Crystals that contain carbon: volume per atom and density of states near the Fermi level

Each row of the table belongs to one of 9 crystals that contain carbon and shows its volume per atom and density of states near the Fermi level, as GPAW calculates them with LDA.

<table>
<tr><th>crystal</th><th>structure</th><th>volume per atom (Å³)</th><th>DOS within 0.2 eV of the Fermi level (states/eV per atom)</th></tr>
<tr><td>Si4GeC</td><td>Imm2</td><td>16.65</td><td>0.050</td></tr>
<tr><td>SiSn2C</td><td>P-4m2</td><td>20.48</td><td>0.109</td></tr>
<tr><td>Si2GeSnC2</td><td>P3m1</td><td>15.04</td><td>0.139</td></tr>
<tr><td>HfTiCN</td><td>P4/mmm</td><td>10.56</td><td>0.279</td></tr>
<tr><td>HfWC</td><td>P3m1</td><td>13.51</td><td>0.399</td></tr>
<tr><td>WC</td><td>P6_3mc</td><td>11.55</td><td>0.441</td></tr>
<tr><td>Zr3C2</td><td>P-3m1</td><td>14.89</td><td>0.478</td></tr>
<tr><td>TiMoCN</td><td>P4/mmm</td><td>9.56</td><td>0.496</td></tr>
<tr><td>Nb3C2</td><td>P-3m1</td><td>12.48</td><td>0.548</td></tr>
</table>

In most cases, a crystal with a larger volume per atom shows a lower density of states near the Fermi level. Compare Zr3C2 with HfTiCN: the volume per atom is 14.89 Å³ for Zr3C2 and 10.56 Å³ for HfTiCN, while the density of states near the Fermi level is 0.478 states/eV per atom and 0.279 states/eV per atom. So the crystal with the larger volume per atom here has the higher density of states near the Fermi level. The smallest volume per atom belongs to TiMoCN (9.56 Å³), the largest volume per atom to SiSn2C (20.48 Å³). Si2GeSnC2 and Zr3C2 have nearly the same volume per atom (15.04 Å³ and 14.89 Å³) but clearly different densities of states near the Fermi level (0.139 states/eV per atom and 0.478 states/eV per atom).